### Density, band gap and volume per atom of crystals with the zinc-blende structure

We report the density, band gap and volume per atom of 13 crystals with the zinc-blende structure. The values were obtained from r2SCAN+D4 calculations in VASP. The mean atomic mass in the table is not a result of the calculations. It follows directly from the chemical formula.

```
crystal	density (g/cm³)	band gap (eV)	volume per atom (Å³)	mean atomic mass (u)
ZnS	4.181	2.77	19.4	48.72
ZnTe	5.684	1.86	28.2	96.49
CuI	5.884	1.72	26.9	95.22
InN	6.884	0.00	15.5	64.41
CdTe	5.725	1.20	34.8	120.00
AlSb	4.221	1.48	29.3	74.37
BAs	5.249	1.37	13.6	42.87
InSe	4.711	0.00	34.2	96.90
InP	4.752	1.10	25.5	72.90
AlAs	3.737	1.79	22.6	50.95
LiCl	1.746	6.76	20.2	21.20
BN	3.514	4.98	5.9	12.41
HgS	7.469	0.00	25.9	116.33
```

A higher density generally goes with a smaller band gap, although not in every case. CuI and InSe run against this tendency. CuI has the higher density of the two (5.884 g/cm³ against 4.711 g/cm³), yet its band gap is larger (1.72 eV against 0.00 eV).

ZnTe and AlSb likewise run against the tendency. With 5.684 g/cm³, ZnTe has a higher density than AlSb, which has 4.221 g/cm³. Nevertheless, the band gap of ZnTe is larger: 1.86 eV versus 1.48 eV. The mean band gap is 0.37 eV among the 3 crystals that contain indium and 2.39 eV among the others.